Here are 10 crystals of three elements with their mean nearest-neighbour distance and density, calculated with PBEsol using VASP.

<table>
<tr><th>crystal</th><th>structure</th><th>mean nearest-neighbour distance (Å)</th><th>density (g/cm³)</th></tr>
<tr><td>Ag2HgSi</td><td>F-43m</td><td>2.851</td><td>10.34</td></tr>
<tr><td>SrIn2As2</td><td>P6_3/mmc</td><td>2.791</td><td>5.55</td></tr>
<tr><td>ZrRuP</td><td>Pnma</td><td>2.502</td><td>8.26</td></tr>
<tr><td>TaNb2P3</td><td>Cmmm</td><td>2.436</td><td>8.00</td></tr>
<tr><td>Al2Co9Ge</td><td>P-3m1</td><td>2.481</td><td>8.31</td></tr>
<tr><td>AlNi2Ag</td><td>F-43m</td><td>2.543</td><td>8.27</td></tr>
<tr><td>Al7GaCu4</td><td>R3m</td><td>2.478</td><td>4.53</td></tr>
<tr><td>Ti7NiSi8</td><td>Cm</td><td>2.447</td><td>4.50</td></tr>
<tr><td>AgGaS2</td><td>Pmn2_1</td><td>2.290</td><td>4.73</td></tr>
<tr><td>IrWO4</td><td>I4_1md</td><td>1.963</td><td>11.02</td></tr>
</table>

In terms of mean nearest-neighbour distance, the range runs from 1.963 Å for IrWO4 up to 2.851 Å for Ag2HgSi. As far as this table goes, knowing the density tells you little about the mean nearest-neighbour distance.